This data set lists the density of states near the Fermi level and basal-plane Drude plasma energy of 18 crystals of space group R3m that contain nitrogen, all calculated with r2SCAN in the unnamed code.

| crystal | DOS within 0.2 eV of the Fermi level (states/eV per atom) | basal-plane Drude plasma energy (eV) |
|---|---|---|
| RuWN | 0.48 | 4.3 |
| Ti2AlN | 0.44 | 4.3 |
| ZrTaCN | 0.29 | 7.3 |
| TaMoN | 0.58 | 4.3 |
| Ti2SiN | 0.29 | 5.7 |
| TiVCN | 0.41 | 5.5 |
| TaMoCN | 0.35 | 6.6 |
| Hf2CN | 0.30 | 4.1 |
| ZrTiCN | 0.30 | 6.1 |
| Zr2CN | 0.36 | 3.8 |
| AlInSbN | 0.17 | 3.1 |
| TiMoN | 0.49 | 4.5 |
| Ti2CN | 0.38 | 4.1 |
| TiWN | 0.56 | 4.8 |
| VWN | 0.58 | 3.9 |
| Ti2InN | 0.55 | 3.7 |
| TiNbCN | 0.34 | 7.2 |
| In2SbN | 0.28 | 3.9 |

In the series Ti2CN 0.38 states/eV per atom, Zr2CN 0.36 states/eV per atom, Hf2CN 0.30 states/eV per atom, where only one element changes as it moves down its group, the density of states near the Fermi level falls at every step. No clear trend connects the basal-plane Drude plasma energy with the density of states near the Fermi level here. Taken together, the 3 crystals in the table that contain tungsten reach a mean density of states near the Fermi level of 0.54 states/eV per atom, while the others average 0.37 states/eV per atom.